## Results for crystals with the antifluorite structure: maximum zone-centre phonon frequency without LO shift and lattice parameter a

We calculated the maximum zone-centre phonon frequency without LO shift and lattice parameter a of 11 crystals with the antifluorite structure with PBEsol, using GPAW. The values are collected below.

```
crystal  max. phonon at Γ, no LO shift (cm⁻¹)  a (Å)
Rb2Te                                    83.0   8.43
K2S                                     168.2   7.32
Hg2Sn                                    90.4   6.89
Na2S                                    206.9   6.50
Li2Te                                   307.8   6.47
In2Pt                                   140.8   6.36
Al2Mo                                   282.3   6.03
Ga2Pt                                   174.2   5.93
Al2Pt                                   298.3   5.90
V2Co                                    249.6   5.49
Mg2C                                    407.3   5.42
```

The lattice parameter a mostly runs against the maximum zone-centre phonon frequency without LO shift. A crystal whose maximum zone-centre phonon frequency without LO shift is higher usually has a smaller lattice parameter a. The tendency does not hold for Li2Te and Ga2Pt. With a maximum zone-centre phonon frequency without LO shift of 307.8 cm⁻¹ against 174.2 cm⁻¹, Li2Te still has a lattice parameter a of 6.47 Å, which is larger than the 5.93 Å of Ga2Pt. The lattice parameter a is largest for Rb2Te and smallest for Mg2C, with values of 8.43 Å and 5.42 Å.